## Minimum direct gap and ionisation energy in films with (110) faces, computed values

Each row is one of 8 films with (110) faces. The columns give the minimum direct gap and ionisation energy. These are calculated values (rev-vdW-DF2, VASP). The crystal structures were relaxed beforehand with another method, PBEsol.

| crystal | crystal structure | film | minimum direct gap (eV) | ionisation energy (eV) |
|---|---|---|---|---|
| ZnSe(110) | zinc blende | 13.9 Å | 1.61 | 5.8 |
| GaP(110) | – | 10 Å, P at the surface | 1.65 | 5.5 |
| ZnSnP2(110) | I-42d | 8.0 Å | 1.07 | 5.3 |
| GaAs(110) | zinc blende | 8.0 Å | 1.13 | 5.1 |
| Si(110) | diamond | 9.6 Å, H-capped | 1.06 | 4.9 |
| Pb2TeS(110) | P4/mmm | 9.4 Å | 0.16 | 4.4 |
| YAl2N3(110) | Cmc2_1 | 15.0 Å | 1.90 | 4.0 |
| KH(110) | rock salt | 11.9 Å | 2.77 | 3.6 |

KH(110) has the largest minimum direct gap in the table, with 2.77 eV. Pb2TeS(110) has the smallest minimum direct gap, with 0.16 eV. The ionisation energy does not tell you much about the minimum direct gap here. We see no clear trend.